# Formation energy, density and mean nearest-neighbour distance for a set of crystals that contain tin

For 12 crystals that contain tin, the table gives the formation energy, density and mean nearest-neighbour distance. These are calculated values, obtained with PBEsol in VASP 6.6.1. Keep in mind that the mean atomic mass is simply worked out from the formula and is not an output of the calculations.

```
crystal      structure  formation energy (eV/atom)  mean atomic mass (u)  density (g/cm³)  mean nearest-neighbour distance (Å)
Si20Ge2SnPb         P1                        0.09                  43.0            3.339                               2.3768
Si3Sn2C3          P3m1                        0.44                  44.7            4.845                               1.9942
HfGeSn2O8        I-4m2                       -1.82                  51.4            6.989                               1.9400
MgSnS2          P4/mmm                       -0.87                  51.8            4.116                               2.7501
SiGe2Sn            R3m                        0.08                  73.0            4.896                               2.4591
Sn2Pb3O7        I4/mmm                       -1.38                  80.9            9.315                               2.1701
Sn4Te3S5            Cm                       -0.28                  84.8            5.338                               2.6669
Zr3TiPd4Sn4      P-43m                       -0.78                 101.8            8.238                               2.7007
Cu3Ag9Sn4           Pm                       -0.01                 102.3            9.915                               2.7995
NiCuSn8           C222                       -0.10                 107.2            7.828                               2.7018
AgSn              R-3m                        0.02                 113.3            8.921                               2.9231
NiAgAu2Sn4        P2/m                       -0.18                 129.4           10.311                               2.6745
```

The highest density in the table belongs to NiAgAu2Sn4, at 10.311 g/cm³. At the other end, Si20Ge2SnPb has the lowest density, at 3.339 g/cm³. The mean atomic mass mostly follows the density. Crystals whose density is higher generally show a higher mean atomic mass.

A case that breaks the pattern is Sn2Pb3O7. Its density of 9.315 g/cm³ is higher than the 7.828 g/cm³ of NiCuSn8, and yet its mean atomic mass, at 80.9 u, is lower than the 107.2 u of NiCuSn8. NiCuSn8 is the less dense of the two even though its atoms are heavier than those of Sn2Pb3O7. The reason is that they take up more room, 22.74 Å³ per atom against 14.43 Å³, and density is mean atomic mass divided by volume per atom. The 3 crystals that contain silver have a mean density of 9.716 g/cm³. The others average 6.100 g/cm³.